Using the unnamed code with r2SCAN, we calculated the maximum zone-centre phonon frequency without LO shift, effective hole mass and effective electron mass of 9 crystals of space group P3m1. The table summarises these values. The mean atomic mass is simply worked out from the formula, so it is not a result of the calculations.

| crystal | mean atomic mass (u) | max. phonon at Γ, no LO shift (cm⁻¹) | hole mass (mₑ) | electron mass (mₑ) |
|---|---|---|---|---|
| Zn2HgTe2Se | 111 | 214 | 0.1 | 0.052 |
| Al3Ga2InSb6 | 89 | 327 | 0.1 | 0.058 |
| CuAgBr2 | 83 | 169 | 0.8 | 0.195 |
| Zn6Te3Se2S | 80 | 312 | 0.3 | 0.147 |
| Zn2CdSe3 | 80 | 239 | 0.4 | 0.116 |
| HfCdN2 | 80 | 666 | 0.4 | 0.228 |
| Zn2CdHgS4 | 72 | 336 | 0.4 | 0.144 |
| Zn3Cd3Se2S4 | 68 | 332 | 0.4 | 0.154 |
| ScGa5N6 | 40 | 742 | 0.6 | 0.212 |

Among these crystals, ScGa5N6 has the highest maximum zone-centre phonon frequency without LO shift, at 742 cm⁻¹, and CuAgBr2 the lowest maximum zone-centre phonon frequency without LO shift, at 169 cm⁻¹. There is a general tendency for the mean atomic mass to be lower in crystals whose maximum zone-centre phonon frequency without LO shift is higher. An exception appears with Al3Ga2InSb6 and Zn2CdSe3. The mean atomic mass of Al3Ga2InSb6 is higher (89 u, against 80 u for Zn2CdSe3), even though Al3Ga2InSb6 has the higher maximum zone-centre phonon frequency without LO shift (327 cm⁻¹, against 239 cm⁻¹). Averaged over the 5 crystals that contain zinc, the maximum zone-centre phonon frequency without LO shift is 287 cm⁻¹, compared with 476 cm⁻¹ for the remaining crystals.